**Results for crystals of space group I4/mmm: Fermi velocity and c-axis Drude plasma energy**

The Fermi velocity and c-axis Drude plasma energy in this table rest on calculations with PBE in GPAW 26.7.0 and cover 16 crystals of space group I4/mmm.

```
crystal	mean Fermi velocity (×10⁵ m/s)	c-axis Drude plasma energy (eV)
Sn	14.89	10.7
Pt2Si	10.42	8.9
Re2W	6.39	8.5
Pd2Si	7.14	8.2
WMo2	6.91	7.9
TaAs2	8.67	7.9
W2Mo	6.96	7.5
Al3Ni	6.76	7.0
LaC2	7.12	6.4
ZrGa3	7.18	4.7
TiGa3	5.41	4.2
YAg2	5.59	4.2
TaNi2	4.10	3.8
Zr2Zn	3.17	3.6
NbPd3	4.41	3.5
Hf2Zn	3.89	3.3
```

The table places Sn at the top in Fermi velocity with 14.89 ×10⁵ m/s and Zr2Zn at the bottom with 3.17 ×10⁵ m/s. The table shows a tendency for the Fermi velocity to be higher when the c-axis Drude plasma energy is higher. Re2W runs against this trend. Its c-axis Drude plasma energy is higher than that of ZrGa3 (8.5 eV against 4.7 eV), yet its Fermi velocity is lower (6.39 ×10⁵ m/s against 7.18 ×10⁵ m/s).